# Crystals of space group R3m and their volume per atom and density

Calculations with LDA in the unnamed plane-wave code provided the volume per atom and density for the 9 crystals of space group R3m in the following table. No calculation is needed for the mean atomic mass, which is determined by the formula.

| crystal | volume per atom (Å³) | density (g/cm³) | mean atomic mass (u) |
|---|---|---|---|
| ZnCd3Te3Se | 29.83 | 6.01 | 108.0 |
| ZrMoSiN | 13.71 | 6.94 | 57.3 |
| YInCdO4 | 14.53 | 6.21 | 54.3 |
| Ge3Sn | 25.03 | 5.58 | 84.1 |
| Si3Ge3Sn2C2 | 18.52 | 5.05 | 56.4 |
| Al2PN | 14.62 | 2.81 | 24.7 |
| SnTe | 30.30 | 6.75 | 123.2 |
| AlGa4In3As8 | 24.01 | 5.40 | 78.1 |
| MnZnTe2 | 27.77 | 5.61 | 93.9 |

On the whole, the mean atomic mass follows the volume per atom, with a larger volume per atom usually accompanied by a higher mean atomic mass. This does not hold for Al2PN and ZrMoSiN. The volume per atom of Al2PN is larger (14.62 Å³ against 13.71 Å³), while its mean atomic mass is lower (24.7 u against 57.3 u). For volume per atom, the extremes are SnTe with 30.30 Å³ and ZrMoSiN with 13.71 Å³.